### A table of change in volume per atom and distance to the site's neighbours for point defects in crystals that contain tin

The table below lists the change in volume per atom and distance to the site's neighbours of 11 point defects in crystals that contain tin, calculated with optB88-vdW in CP2K.

```
crystal     crystal structure                      defect  change in volume (%)  mean distance to neighbours (Å)
SiGe2Sn                   R3m  Ga-doped, cell of 28 atoms                 0.164                             2.53
YNbNi2Sn2                 R3m  Ca-doped, cell of 24 atoms                 0.440                             3.03
K2SnAs2S6                 P-3  Cd-doped, cell of 33 atoms                 0.274                             2.59
SiSn                     Pmma                    6.25% Sb                 2.709                             2.82
GeSn                     P3m1  Si-doped, cell of 24 atoms                −0.785                             2.56
TiSnS4                  P-3m1                    6.25% As                −0.568                             2.62
Si3Ge8Sn5                  Pm                     12.5% P                −0.654                             2.57
NbSn2Se3S3               P3m1  Cl-doped, cell of 36 atoms                 0.935                             2.81
Si5Sn3                     Pm                       10% B                −5.321                             2.26
Ge3Sn                  P6_3mc                    12.5% Al                −1.591                             2.51
Nb3Sn                   Pm-3n                    16.7% Zr                 2.820                             3.15
```

There is a clear tendency in the table. Crystals whose change in volume per atom is larger usually have a distance to the site's neighbours that is larger. Not every pair follows this. For Ga-doped SiGe2Sn and Si3Ge8Sn5 with 12.5% P the change in volume per atom is 0.164 % and −0.654 %, and the distance to the site's neighbours is 2.53 Å and 2.57 Å, so Ga-doped SiGe2Sn has the larger change in volume per atom but the smaller distance to the site's neighbours. Nb3Sn with 16.7% Zr has the largest change in volume per atom, 2.820 %, and Si5Sn3 with 10% B the smallest, −5.321 %.